Data on crystals of space group C2/m: minimum direct gaps

For 14 crystals of space group C2/m, the minimum direct gaps given here were obtained from PBEsol calculations carried out with SIESTA. The crystal structures used here had been relaxed beforehand with r2SCAN. The mean atomic mass listed in the table is not a result of the calculations but follows directly from the chemical formula.

```
crystal,minimum direct gap (eV),mean atomic mass (u)
La2YCu3O6,2.6,54
YIn4N5,0.5,62
ZrHfSn2S8,0.3,64
GaSbO4,1.4,43
Zn2As2O7,2.5,36
La2YAlO6,4.1,49
HfTiO4,3.4,48
Sc3Al2N5,1.3,26
LuNbO4,3.6,55
Ge3Te2Se,0.3,92
La2AlBiO6,3.0,61
NbCuO3,1.2,41
Sc2AlIn2N5,1.6,42
YGa4N5,1.6,44
```

The minimum direct gap and the mean atomic mass show no clear relation to each other in this table. The 8 crystals that contain oxygen have a mean minimum direct gap of 2.7 eV, while the remaining ones average 0.9 eV.

Calculations of this kind do not show whether all of these crystals can actually be made, and some of them exist only on paper.